## Lattice parameter a and width of the top valence band across crystals of space group I-4

Tabulated are calculated lattice parameter a and width of the top valence band (PBEsol, the unnamed code) for 7 crystals of space group I-4.

```
crystal    a (Å)  top valence band width (eV)
AlPO4       5.03                         0.32
Al2CdS4     5.52                         0.46
BAsO4       4.51                         0.50
ZnCu2GeS4   5.27                         0.99
CdIn2Te4    6.23                         1.03
CdGa2Te4    6.11                         1.05
In2HgTe4    6.23                         1.12
```

A larger width of the top valence band tends to go with a larger lattice parameter a. Compared with AlPO4, BAsO4 has a larger width of the top valence band, 0.50 eV against 0.32 eV, but a smaller lattice parameter a, 4.51 Å against 5.03 Å. The width of the top valence band ranges from 0.32 eV for AlPO4 to 1.12 eV for In2HgTe4. Crystals that contain tellurium (3 in total) average 1.07 eV in width of the top valence band, the others 0.57 eV.